# Calculated density, formation energy and volume per atom of crystals of four elements

The following table gives the density, formation energy and volume per atom of 13 crystals of four elements, as calculated with PBE in VASP. Unlike the other columns, the mean atomic mass was derived from the formula of each crystal rather than calculated.

```json
[
  {"crystal": "AlGaIn2Sb4", "structure": "Pmm2", "density (g/cm³)": 5.1, "formation energy (eV/atom)": -0.13, "mean atomic mass (u)": 101.7, "volume per atom (Å³)": 33.240},
  {"crystal": "Na3SrYSe4", "structure": "P-43m", "density (g/cm³)": 3.2, "formation energy (eV/atom)": -1.27, "mean atomic mass (u)": 62.4, "volume per atom (Å³)": 32.873},
  {"crystal": "RbCd3HgAs3", "structure": "Pmm2", "density (g/cm³)": 6.3, "formation energy (eV/atom)": -0.17, "mean atomic mass (u)": 106.0, "volume per atom (Å³)": 28.158},
  {"crystal": "SiGeTeS3", "structure": "P1", "density (g/cm³)": 3.3, "formation energy (eV/atom)": -0.35, "mean atomic mass (u)": 54.1, "volume per atom (Å³)": 27.611},
  {"crystal": "Ga4Sb2AsP", "structure": "P1", "density (g/cm³)": 5.0, "formation energy (eV/atom)": -0.23, "mean atomic mass (u)": 78.5, "volume per atom (Å³)": 25.943},
  {"crystal": "Zn3Cd2HgS6", "structure": "P1", "density (g/cm³)": 4.9, "formation energy (eV/atom)": -0.62, "mean atomic mass (u)": 67.8, "volume per atom (Å³)": 23.073},
  {"crystal": "InNi2BiSb2", "structure": "R3m", "density (g/cm³)": 8.5, "formation energy (eV/atom)": -0.09, "mean atomic mass (u)": 114.1, "volume per atom (Å³)": 22.421},
  {"crystal": "Na2TaNbP4", "structure": "C2/m", "density (g/cm³)": 4.8, "formation energy (eV/atom)": -0.52, "mean atomic mass (u)": 55.5, "volume per atom (Å³)": 19.237},
  {"crystal": "TaNb3P3C", "structure": "R3m", "density (g/cm³)": 7.8, "formation energy (eV/atom)": -0.60, "mean atomic mass (u)": 70.6, "volume per atom (Å³)": 15.038},
  {"crystal": "Na2HfWO6", "structure": "C2", "density (g/cm³)": 5.9, "formation energy (eV/atom)": -2.51, "mean atomic mass (u)": 50.4, "volume per atom (Å³)": 14.107},
  {"crystal": "Mg3Cd3Sn2O8", "structure": "Pmm2", "density (g/cm³)": 6.1, "formation energy (eV/atom)": -1.50, "mean atomic mass (u)": 48.5, "volume per atom (Å³)": 13.164},
  {"crystal": "NbMoCN", "structure": "P4/mmm", "density (g/cm³)": 8.3, "formation energy (eV/atom)": -0.38, "mean atomic mass (u)": 53.7, "volume per atom (Å³)": 10.695},
  {"crystal": "Al3InB2N6", "structure": "P3m1", "density (g/cm³)": 4.2, "formation energy (eV/atom)": -0.66, "mean atomic mass (u)": 25.1, "volume per atom (Å³)": 9.944}
]
```

The formation energy was highest for InNi2BiSb2, at -0.09 eV/atom, and lowest for Na2HfWO6, at -2.51 eV/atom. A tendency was apparent for the mean atomic mass to be higher in crystals whose formation energy was higher. This did not hold for SiGeTeS3 and Zn3Cd2HgS6. The formation energy of SiGeTeS3, -0.35 eV/atom, exceeded that of Zn3Cd2HgS6, -0.62 eV/atom, but the mean atomic mass of SiGeTeS3 was lower, at 54.1 u against 67.8 u. The tendency was also broken by NbMoCN, whose formation energy of -0.38 eV/atom was higher than the -1.27 eV/atom of Na3SrYSe4, even though its mean atomic mass was lower, at 53.7 u compared with 62.4 u for Na3SrYSe4.